For 7 crystals that contain mercury, we calculated the band gaps with HSE12, using VASP 6.6.1, and the results are collected in the table below. The crystal structures used here had been relaxed beforehand with a different method, r2SCAN+D3(BJ). No calculation is needed for the mean atomic mass, which follows from the formula of each crystal.

```
crystal    structure  band gap (eV)  mean atomic mass (u)
Hg4Se3S          P-1           2.22                   134
Hg4Se3S           Cc           2.19                   134
Hg4Se3S           Pm           2.14                   134
Hg4Se3S           Cm           2.16                   134
HgF         wurtzite           0.00                   110
HgF           I4/mmm           2.13                   110
HgH4C3I2N        P-1           3.60                    46
```

Among these crystals, HgH4C3I2N has the largest band gap at 3.60 eV, while HgF (wurtzite) has the smallest at 0.00 eV. Within this table, the mean atomic mass and the band gap show no clear relation to each other.